The minimum direct gap and volume per atom of crystals of space group C2

Calculations with PBEsol in the unnamed code gave the minimum direct gap and volume per atom of 13 crystals of space group C2, which are collected in the table below.

```
crystal      minimum direct gap (eV)  volume per atom (Å³)
Na3LiNb4O12                     3.88                13.467
TiSi2O6                         4.36                14.684
Al2In2S5O                       0.73                17.747
Ti2SnO6                         3.67                18.752
Zn6TeS5                         1.61                20.496
Al2Ag2SeS3                      1.62                21.453
Si4Sn                           0.99                22.461
ZrSi5Ge6                        0.41                22.508
Al3InAs2P2                      1.51                22.727
Al3Ga2As5                       1.32                22.775
Cd2Ge2AsP3                      0.52                22.785
Ti3GeO8                         3.60                23.353
Hf3GeO8                         4.63                27.473
```

No crystal in the table exceeded Hf3GeO8 in volume per atom (27.473 Å³), and none fell below Na3LiNb4O12 (13.467 Å³). Across these crystals, the minimum direct gap varied without any evident pattern with respect to the volume per atom. Splitting the table gave a mean volume per atom of 24.030 Å³ for the 4 crystals that contain germanium and of 19.396 Å³ for the others.